A table of lattice parameter a and density for crystals of space group P4/nmm that contain antimony

The table lists the lattice parameter a and density of 14 crystals of space group P4/nmm that contain antimony, calculated with MACE-MPA-0 in MACE. The column for mean atomic mass follows from the formula of each crystal and does not depend on the calculations.

| crystal | a (Å) | mean atomic mass (u) | density (g/cm³) |
|---|---|---|---|
| SrCu2Sb2 | 4.644 | 91.6 | 6.6 |
| NaZnSb | 4.521 | 70.0 | 4.6 |
| SmSbTe | 4.328 | 133.2 | 7.5 |
| NdSbTe | 4.358 | 131.2 | 7.2 |
| La2SbTe3 | 4.476 | 130.4 | 6.8 |
| LiAuSb | 4.810 | 108.6 | 7.8 |
| CrSbN | 3.332 | 62.6 | 6.6 |
| LaPdSb2 | 4.492 | 122.2 | 7.7 |
| PrSbTe | 4.371 | 130.1 | 7.0 |
| MgAgSb | 4.463 | 84.6 | 6.2 |
| GdAuSb2 | 4.440 | 149.4 | 10.0 |
| Mn2Sb | 3.939 | 77.2 | 7.7 |
| Zn2Sb | 4.510 | 84.2 | 6.5 |
| NaMnSb | 4.408 | 66.6 | 4.6 |

In this table, the lattice parameter a and the density show no clear relation. Among these crystals, the lattice parameter a is largest for LiAuSb (4.810 Å) and smallest for CrSbN (3.332 Å).